We calculate the densities of states near the Fermi level of 11 crystals of three elements with SCAN, using VASP 6.6.1, and collect the results in the table below. You start from structures that were already relaxed with r2SCAN. You do not need a calculation for the mean atomic mass, since the formula already gives it.

| crystal | structure | DOS within 0.2 eV of the Fermi level (states/eV per atom) | mean atomic mass (u) |
|---|---|---|---|
| AlBSb2 | R3m | 0.024 | 70.33 |
| Al2TeS | Fmmm | 0.108 | 53.41 |
| Ba2CuO3 | Immm | 0.115 | 64.37 |
| ScAgSi | P-62m | 0.183 | 60.30 |
| Pb4Bi2O | I4/mmm | 0.213 | 180.39 |
| Ti3Ta3Si4 | Amm2 | 0.311 | 79.88 |
| NiRuSi4 | R-3m | 0.334 | 45.35 |
| ZrMoN2 | R-3m | 0.493 | 53.80 |
| TiVO4 | I-4m2 | 0.530 | 27.13 |
| TiAl4Co2 | Cm | 0.542 | 39.09 |
| HfSnSe4 | P4/mmm | 0.556 | 102.18 |

This set of crystals shows no clear link between mean atomic mass and density of states near the Fermi level. Averaged over the 3 crystals that contain titanium, the density of states near the Fermi level comes to 0.461 states/eV per atom. The other crystals give a mean of 0.253 states/eV per atom. Of all entries, HfSnSe4 shows the highest density of states near the Fermi level (0.556 states/eV per atom) and AlBSb2 the lowest (0.024 states/eV per atom). A similar mean atomic mass does not guarantee a similar density of states near the Fermi level: Al2TeS and ZrMoN2 have 53.41 u and 53.80 u, but 0.108 states/eV per atom and 0.493 states/eV per atom.